All entries in the table come from PET-OMat-S calculations in UPET and give the mean nearest-neighbour distance and surface energy of 10 films that contain titanium.

```
crystal         crystal structure    film  mean nearest-neighbour distance (Å)  surface energy (J/m²)
Ti2NbN3(001)               I4/mmm  19.4 Å                                2.108                   1.17
Hf2TiC3(010)                 Cmmm   6.8 Å                                2.243                   1.73
TiAl4Mo(100)                 P2/m  18.3 Å                                2.666                   1.49
Zr2Ti2VN5(010)               Immm   8.8 Å                                2.112                   1.09
ZrTiSi4(010)                  P-1  10.0 Å                                2.481                   1.47
Ti2AlGa(110)                 Pmmm   9.2 Å                                2.757                   1.52
TiTaAl4(010)                 Amm2   7.8 Å                                2.761                   1.75
TiAl2Cu(100)                 Imm2   4.1 Å                                2.610                   1.51
TiO2(110)                I4_1/amd   6.7 Å                                1.861                   1.21
HfTiSi2(010)               P2_1/m   9.2 Å                                2.518                   1.82
```

Of all entries, TiTaAl4(010) has the largest mean nearest-neighbour distance, at 2.761 Å, and TiO2(110) the smallest mean nearest-neighbour distance, at 1.861 Å. Across the table, a larger mean nearest-neighbour distance and a higher surface energy generally occur together. The trend does not hold for TiAl4Mo(100) and Hf2TiC3(010), among others: TiAl4Mo(100) has the larger mean nearest-neighbour distance of the two (2.666 Å against 2.243 Å) but a lower surface energy (1.49 J/m² against 1.73 J/m²). The comparison of Ti2AlGa(110) with HfTiSi2(010) also runs against the tendency. Ti2AlGa(110) has a larger mean nearest-neighbour distance, 2.757 Å compared with 2.518 Å, while its surface energy, 1.52 J/m², is lower than that of HfTiSi2(010), 1.82 J/m².